Calculated work function and density of states near the Fermi level for films that contain copper

This entry gives work function and density of states near the Fermi level for 16 films that contain copper. The values come from LDA calculations in SIESTA 5.4.2. The calculations use structures relaxed beforehand with r2SCAN.

```
crystal          crystal structure    film  work function (eV)  DOS within 0.2 eV of the Fermi level (states/eV per atom)
Cu3Sn(100)                    Pmmn   4.3 Å                 4.7                                                       0.53
ZrCuSiP(100)                P4/nmm   5.3 Å                 4.7                                                       0.79
NiCuAgSn(010)               P2_1/m   8.6 Å                 4.7                                                       0.47
Ba2Cu3O5(100)                 Cmmm   7.9 Å                 4.0                                                       0.80
CuAuSnBi(11-20)               P3m1   4.4 Å                 4.5                                                       0.35
CoCuSn2(10-10)               P-3m1  13.8 Å                 4.3                                                       0.70
CuAsS(010)                    Pnma   7.5 Å                 5.3                                                       0.31
Al6Cu3Ir(11-20)               P3m1   8.3 Å                 4.6                                                       0.26
Cu6Ag(001)                    C2/m  17.2 Å                 4.5                                                       0.31
Al4CuRu(100)                  I422   5.9 Å                 4.1                                                       0.63
Al3Cu3Ru4(100)                C2/m  21.8 Å                 4.1                                                       0.79
AlNiCu(110)                   I4mm   8.2 Å                 4.9                                                       0.50
AlCuAg2(010)                    Cm   8.9 Å                 4.1                                                       0.31
NiCu5(100)                    C2/m   7.5 Å                 4.5                                                       0.47
CuAuSn2(11-20)                P312   7.3 Å                 4.4                                                       0.51
CuPt(100)                     C2/m   6.6 Å                 4.8                                                       0.88
```

CuPt(100) has the highest density of states near the Fermi level in the table, 0.88 states/eV per atom. Al6Cu3Ir(11-20) has the lowest density of states near the Fermi level, 0.26 states/eV per atom. No clear trend connects work function with density of states near the Fermi level for these crystals. The 3 crystals that contain silver have a mean density of states near the Fermi level of 0.36 states/eV per atom. The others have a mean density of states near the Fermi level of 0.58 states/eV per atom.